Crystals of two elements: density and volume per atom

For 14 crystals of two elements I computed the density and volume per atom with r2SCAN in GPAW 26.7.0, and the results are collected in the table below. The mean atomic mass is included for reference and follows from the formula, not from any calculation.

```
crystal,structure,mean atomic mass (u),density (g/cm³),volume per atom (Å³)
Fe2S3,R-3c,41.6,5.01,13.78
GaAg,CsCl type,88.8,8.51,17.33
LiB,P6_3/mmc,8.9,1.35,10.95
In4Au,Ccce,131.2,8.82,24.70
Si2Ge,P-3m1,42.9,3.39,21.04
CaC6,Pm-3m,16.0,2.97,8.96
YF3,ReO3 type,36.5,2.95,20.55
TaAs,NiAs type,127.9,12.25,17.35
AlSb,P4/mmm,74.4,4.86,25.43
GaMo3,Pm-3n,89.4,9.83,15.09
PbP,P4/mmm,119.1,7.93,24.93
InSn,CsCl type,116.8,7.33,26.47
GeO2,P6_222,34.9,3.51,16.51
Be5Pd,F-43m,25.2,4.67,8.98
```

On the whole, a larger volume per atom goes along with a higher mean atomic mass in this set. One pair that goes against the trend is AlSb and TaAs. The volume per atom is 25.43 Å³ for AlSb and 17.35 Å³ for TaAs, while the mean atomic mass is 74.4 u and 127.9 u, so the mean atomic mass of AlSb is lower despite its larger volume per atom. Looking at the volume per atom, the extremes are InSn at 26.47 Å³ and CaC6 at 8.96 Å³.